This brief covers 16 crystals of space group F-43m. The band gaps in the table come from my GLLB-SC calculations in GPAW 26.7.0. Structures had been relaxed with PBEsol prior to these runs. The column for mean atomic mass is derived from each formula, not computed.

```
crystal     mean atomic mass (u)  band gap (eV)
BaSrHfSnO6                  61.8          7.035
In2AsP                      83.9          0.683
HfSi4GeN8                   34.0          4.678
ZnGa4CdO8                   41.8          3.955
ZrSi5N8                     24.6          5.622
AlInP2                      50.9          2.301
SnSiO4                      35.1          6.216
InAlSb2                     96.3          1.120
CsKAgBiBr6                  96.8          2.285
CaSO4                       22.7         10.953
ZrSi4GeN8                   27.7          4.458
TiSi4GeN8                   24.6          4.876
SrMgHfTiO6                  43.4          5.071
TiSiO4                      23.3          6.710
AlInAs2                     72.9          1.424
Si4GePbN8                   36.0          3.137
```

On the whole, a higher mean atomic mass mostly comes with a smaller band gap here. I note an exception in BaSrHfSnO6 and ZrSi4GeN8. The mean atomic mass is 61.8 u for BaSrHfSnO6 and 27.7 u for ZrSi4GeN8, and the band gap is 7.035 eV and 4.458 eV, so the band gap of BaSrHfSnO6 is larger. Replacing one element by the next in its group does not move the band gap in a single direction: TiSi4GeN8 4.876 eV, ZrSi4GeN8 4.458 eV, HfSi4GeN8 4.678 eV. Whether each crystal here can actually be made is beyond what these calculations show. Some exist only on paper.